# Comparing crystals of space group I-4m2 by formation energy and volume per atom

Each row of the table is one of 8 crystals of space group I-4m2, with its formation energy and volume per atom as obtained from PBEsol calculations in GPAW 26.7.0.

```
crystal    formation energy (eV/atom)  volume per atom (Å³)
GaInGeTe4                       -0.08                  28.2
NaAgPtH4                        -0.12                  11.2
VMnC                            -0.19                  10.0
Ag3Pd3Sb2                       -0.19                  17.1
ZnHg2Se3                        -0.36                  26.6
TiSnSe4                         -0.51                  27.5
ZrHf2NbN4                       -1.74                  11.3
TiNbO4                          -2.85                  12.1
```

There is no clear connection here between the volume per atom and the formation energy. Although NaAgPtH4 and ZrHf2NbN4 are close in volume per atom (11.2 Å³ and 11.3 Å³), their formation energy is clearly not the same, at -0.12 eV/atom for NaAgPtH4 and -1.74 eV/atom for ZrHf2NbN4.